None of the values in this table are measured. The band gaps of these 6 crystals that contain scandium come from PBEsol calculations carried out in FLEUR. Keep in mind that the structures were not relaxed with the same method: the relaxation was done with r2SCAN. One column is not a result of the calculations at all: the mean atomic mass is given by the formula.

<table>
<tr><th>crystal</th><th>band gap (eV)</th><th>mean atomic mass (u)</th></tr>
<tr><td>ScAs (rock salt)</td><td>0.00</td><td>60</td></tr>
<tr><td>Sc2InN3 (P-3m1)</td><td>0.95</td><td>41</td></tr>
<tr><td>ScAl2InN4 (P2/m)</td><td>1.79</td><td>34</td></tr>
<tr><td>ScGaO3 (Pnma)</td><td>4.33</td><td>33</td></tr>
<tr><td>YScAl2N4 (Cm)</td><td>0.94</td><td>30</td></tr>
<tr><td>Sc3AlN4 (Pmmm)</td><td>0.23</td><td>27</td></tr>
</table>

The largest band gap in the table belongs to ScGaO3, at 4.33 eV, and the smallest to ScAs, at 0.00 eV. The mean atomic mass and the band gap of these crystals do not follow each other in any clear way.